# Computed values for films with (100) faces: ionisation energy and minimum direct gap

Below are the ionisation energy and minimum direct gap of 12 films with (100) faces. None of these numbers comes from experiment. They were all calculated in VASP at the HSE06 level. The crystal structures were relaxed beforehand, with PBEsol.

| crystal | crystal structure | film | ionisation energy (eV) | minimum direct gap (eV) |
|---|---|---|---|---|
| MgH2(100) | rutile | 20.1 Å | 6.804 | 4.7 |
| YbH2(100) | Pnma | 11.3 Å | 6.088 | 4.5 |
| SnO2(100) | – | 12 Å, O at the surface | 9.230 | 3.1 |
| TiO2(100) | P4_2/mnm | 4.6 Å | 9.082 | 4.8 |
| GaInO3(100) | C2/m | 12.7 Å | 7.801 | 3.5 |
| Si3Ge2(100) | C2/m | 9.8 Å, H-capped | 4.921 | 1.6 |
| Pb3TeSeS(100) | I4mm | 8.7 Å | 4.955 | 1.4 |
| BaTe3(100) | P-42_1m | 4.0 Å | 4.803 | 1.7 |
| ZrSe2(100) | P2_1/c | 12.8 Å | 5.960 | 1.0 |
| In2Te5(100) | I4/m | 12.0 Å | 5.882 | 1.8 |
| ZrO2(100) | P4_2/nmc | 9.0 Å | 6.041 | 4.6 |
| PbSnS2(100) | C2/m | 8.2 Å | 4.821 | 1.6 |

Now compare ionisation energy and minimum direct gap. Crystals with a higher ionisation energy mostly have a larger minimum direct gap as well. This is a tendency, not a strict rule. Here is a case that breaks the rule. ZrSe2(100) has an ionisation energy of 5.960 eV, BaTe3(100) one of 4.803 eV. So the ionisation energy is higher for ZrSe2(100). Its minimum direct gap is 1.0 eV, though, and that is smaller than 1.7 eV for BaTe3(100).